The table lists the change in volume per atom and distance to the site's neighbours of 13 tin-doped crystals. All values were calculated with MACE-MPA-0 in MACE.

| crystal | crystal structure | defect | change in volume (%) | mean distance to neighbours (Å) |
|---|---|---|---|---|
| CaRuPb2O6 | R-3 | Sn-doped, cell of 30 atoms | −1.099 | 2.1664 |
| AlGaB3N5 | R3m | Sn-doped, cell of 40 atoms | 2.746 | 1.9906 |
| Ga3SbAs2 | P3m1 | Sn-doped, cell of 36 atoms | 0.068 | 2.6124 |
| Bi2SeO2 | I4/mmm | Sn-doped, cell of 25 atoms | −0.707 | 2.2665 |
| GeS2 | Fdd2 | Sn-doped, cell of 36 atoms | 1.050 | 2.4369 |
| Al2GaInN4 | Pm | Sn-doped, cell of 32 atoms | 2.265 | 2.0998 |
| GaFe3 | Cu3Au type | Sn-doped, −0.75% biaxial strain in the (001) plane, cell of 32 atoms | 1.251 | 2.6524 |
| MgZnO2 | P3m1 | Sn-doped, cell of 36 atoms | 2.519 | 2.3280 |
| AlGa5As6 | Pm | Sn-doped, cell of 24 atoms | 1.484 | 2.6309 |
| CdSiP2 | I-42d | Sn-doped, cell of 32 atoms | 0.365 | 2.6649 |
| GaBP2 | R3m | Sn-doped, +1.6% biaxial strain in the (0001) plane, cell of 28 atoms | 0.903 | 2.4328 |
| Y2InN3 | I4/mmm | Sn-doped, cell of 30 atoms | 0.349 | 2.3021 |
| SrCuP | P6_3/mmc | Sn-doped, cell of 24 atoms | 3.964 | 2.5967 |

Within this table, the distance to the site's neighbours and the change in volume per atom show no evident correlation. The distance to the site's neighbours is almost identical for Sn-doped MgZnO2 (2.3280 Å) and Sn-doped Y2InN3 (2.3021 Å). The change in volume per atom, by contrast, is 2.519 % for Sn-doped MgZnO2 and 0.349 % for Sn-doped Y2InN3. Sn-doped CdSiP2 shows the largest distance to the site's neighbours in the table, with 2.6649 Å. Sn-doped AlGaB3N5 lies at the other end, with 1.9906 Å.